Calculated Poisson's ratio, bulk modulus and density of crystals that contain tellurium

For this screening we calculated the Poisson's ratio, bulk modulus and density of 6 crystals that contain tellurium using PBEsol as implemented in the unnamed code, and the results are collected in the table.

| crystal | structure | Poisson's ratio | bulk modulus (GPa) | density (g/cm³) |
|---|---|---|---|---|
| Na3VTe4 | P-43m | 0.388 | 6.0 | 2.480 |
| Cd3Te2Se | I-4m2 | 0.354 | 44.5 | 5.796 |
| Mg2Cd2HgTe5 | R3m | 0.351 | 39.2 | 5.446 |
| CdCuAgGeTe4 | I-4 | 0.344 | 50.1 | 6.098 |
| GaInTeS2 | Cc | 0.232 | 21.3 | 4.442 |
| TeSeO6 | R-3 | 0.122 | 113.2 | 5.925 |

Crystals with a higher density mostly have a higher bulk modulus as well, though the trend is not strict. Compare CdCuAgGeTe4 with TeSeO6: the density is higher for CdCuAgGeTe4 (6.098 g/cm³ against 5.925 g/cm³), while the bulk modulus is lower (50.1 GPa against 113.2 GPa). Splitting the table helps here: crystals that contain cadmium (3 of them) average 5.780 g/cm³ in density, the remaining ones 4.282 g/cm³. At the top of the range, the density of CdCuAgGeTe4 is highest, at 6.098 g/cm³. At the bottom sits Na3VTe4, with 2.480 g/cm³.